Density and volume per atom: results for crystals that contain nitrogen

For 13 crystals that contain nitrogen, density and volume per atom were calculated with PBE using VASP 6.6.1. The results are listed below. Mean atomic mass is taken from the formula and is not an output of the calculations.

```
crystal     structure  mean atomic mass (u)  density (g/cm³)  volume per atom (Å³)
Al3As3N8           Pm                  29.8              4.1                 12.09
InNO4          P3_221                  32.1              5.1                 10.44
YGaInN3          I4mm                  52.6              6.8                 12.84
Zr4Hf2C3N3       C2/m                  66.7              8.9                 12.45
GaInB2N4           Pm                  32.8              5.8                  9.42
ZrHf6TiN8       Fm-3m                  82.6             11.9                 11.48
Y3Sc3InN7         R3m                  43.9              5.6                 13.10
Nb3N2            R-3m                  61.3              8.1                 12.57
YAlGa2N4        P-42m                  38.9              5.0                 13.00
Nb2Ru3N5         R-3m                  55.9              9.1                 10.21
Zr3Hf2N5       I4/mmm                  70.1              9.7                 11.95
V4CN3            P3m1                  32.2              4.9                 10.95
TaNb5N6          Pmm2                  60.8              9.2                 10.94
```

- Values of volume per atom range from 9.42 Å³ for GaInB2N4 to 13.10 Å³ for Y3Sc3InN7.
- Knowing volume per atom gives no clear indication of density for these crystals.
- Mean atomic mass divided by volume per atom gives the density. The units u and Å³ require a factor of 1.6605 for g/cm³.
- The 3 entries that contain yttrium have an average volume per atom of 12.98 Å³, compared with 11.25 Å³ for all other entries.

PBE usually gives volumes slightly larger than measured, and so densities slightly too low.